Computed elastic constant C11, bulk modulus and effective electron mass, crystals that contain calcium

We calculate the elastic constant C11, bulk modulus and effective electron mass of 10 crystals that contain calcium with PBEsol, using Quantum ESPRESSO, and collect the results in the table below.

| crystal | C11 (GPa) | bulk modulus (GPa) | electron mass (mₑ) |
|---|---|---|---|
| CaZrO3 (cubic perovskite) | 353.9 | 167 | 0.502 |
| CaSnO3 (cubic perovskite) | 324.4 | 163 | 0.219 |
| Ca2MgO3 (P-3m1) | 225.9 | 126 | 0.661 |
| CaSeO4 (I4_1/a) | 153.1 | 83 | 0.547 |
| CaCo2Se4 (spinel) | 87.5 | 81 | 0.423 |
| CaCrO4 (I4_1/amd) | 143.0 | 78 | 1.278 |
| CaClF (P4/nmm) | 107.4 | 59 | 0.627 |
| NaCaP (P-62m) | 85.2 | 46 | 0.259 |
| Ca2SbI (R-3m) | 54.4 | 28 | 0.375 |
| Na3CaYTe4 (P-43m) | 36.5 | 28 | 0.836 |

A mean bulk modulus of 123 GPa holds for the 5 crystals that contain oxygen, against 48 GPa for the remaining ones. In most cases, a higher bulk modulus goes together with a higher elastic constant C11. The tendency does not hold for CaCo2Se4 and CaCrO4. With 81 GPa against 78 GPa, CaCo2Se4 has the higher bulk modulus, yet its elastic constant C11 (87.5 GPa) is lower than that of CaCrO4 (143.0 GPa).